## Computed mean nearest-neighbour distance and density across crystals of space group I-4m2

For 8 crystals of space group I-4m2, the mean nearest-neighbour distance and density were calculated with LDA using VASP 6.6.1. The results are given below. Unlike the other columns, the mean atomic mass follows directly from the formula.

```
crystal,mean nearest-neighbour distance (Å),density (g/cm³),mean atomic mass (u)
Sc2GeTe2Se2,2.732,5.56,82.2
AlIn6Sb7,2.769,5.64,112.0
HfNbGe2O8,1.823,6.62,45.4
SiGe,2.547,5.10,50.4
AlIn6As7,2.579,5.51,88.6
AlIn6N7,2.091,6.74,58.1
Cd4PbSeS4,2.548,5.43,86.4
AlIn6P7,2.491,4.59,66.6
```

At 2.769 Å, the mean nearest-neighbour distance of AlIn6Sb7 is the largest in the set. That of HfNbGe2O8, 1.823 Å, is the smallest. As a rule, though with exceptions, the crystals with a higher mean atomic mass also have a larger mean nearest-neighbour distance. AlIn6As7 and Sc2GeTe2Se2 run against this tendency: AlIn6As7 has the higher mean atomic mass (88.6 u against 82.2 u), yet its mean nearest-neighbour distance is smaller (2.579 Å against 2.732 Å).